Below we give the mean nearest-neighbour distance, formation energy and density for 13 crystals that contain tantalum, as calculated with rev-vdW-DF2 in Quantum ESPRESSO. The mean atomic mass column reflects the composition only and is not a result of the calculations.

| crystal | mean atomic mass (u) | mean nearest-neighbour distance (Å) | formation energy (eV/atom) | density (g/cm³) |
|---|---|---|---|---|
| TaW4 (R-3m) | 183.26 | 2.75 | -0.08 | 18.73 |
| Zr2HfTaSe8 (P2/m) | 97.80 | 2.65 | -1.20 | 6.72 |
| Ta2W2Te3Se5 (P3m1) | 125.60 | 2.63 | -0.46 | 8.99 |
| TaPtSe4 (P2/m) | 115.32 | 2.56 | -0.46 | 8.45 |
| TaWMo2Se8 (P3m1) | 99.04 | 2.55 | -0.70 | 7.83 |
| TaAs (P6_3/mmc) | 127.94 | 2.54 | 0.16 | 9.80 |
| TaMoSe2S2 (P-6m2) | 83.16 | 2.51 | -0.89 | 6.93 |
| TaS2 (CdI2 type) | 81.69 | 2.48 | -1.19 | 7.09 |
| Ta3NbS8 (R3m) | 74.35 | 2.47 | -1.20 | 6.37 |
| TaMoSeS3 (P3m1) | 75.34 | 2.46 | -1.02 | 6.47 |
| TaWMo2S8 (P3m1) | 67.76 | 2.43 | -1.05 | 6.15 |
| Ta2Si4Ge3C3 (P3m1) | 60.68 | 2.09 | 0.23 | 6.49 |
| Ta2I2F11 (C2) | 54.98 | 2.01 | -2.79 | 4.99 |

The density and the formation energy follow a common trend: where the density is higher, the formation energy is usually higher too. The trend does not hold for TaWMo2Se8 and Ta2Si4Ge3C3. Although the density of TaWMo2Se8 is higher (7.83 g/cm³ against 6.49 g/cm³), its formation energy is lower (-0.70 eV/atom against 0.23 eV/atom). The highest formation energy belongs to Ta2Si4Ge3C3 (0.23 eV/atom) and the lowest formation energy to Ta2I2F11 (-2.79 eV/atom).